Crystals of space group P6_3/mmc: density and mean nearest-neighbour distance

This table holds density and mean nearest-neighbour distance of 9 crystals of space group P6_3/mmc. Each value is a revPBE result from GPAW 26.7.0. Densities calculated with revPBE are usually slightly too low, because the volumes are slightly too large.

```
crystal  density (g/cm³)  mean nearest-neighbour distance (Å)
NaBeAs               3.0                                 2.55
NbC                  6.6                                 2.14
Li2Ga                2.7                                 2.70
Ge                   4.9                                 2.51
Al                   2.7                                 2.86
CaGa2P2              3.6                                 2.57
Sn                   5.3                                 2.89
BeAgAs               6.1                                 2.48
GaNi2                8.5                                 2.41
```

2.89 Å for Sn is the largest mean nearest-neighbour distance listed. The smallest is 2.14 Å, for NbC. Mean nearest-neighbour distance and density tend to move in opposite directions. A larger mean nearest-neighbour distance usually comes with a lower density. Sn and NaBeAs go against this. Sn has the larger mean nearest-neighbour distance (2.89 Å against 2.55 Å), yet its density is higher: 5.3 g/cm³ against 3.0 g/cm³.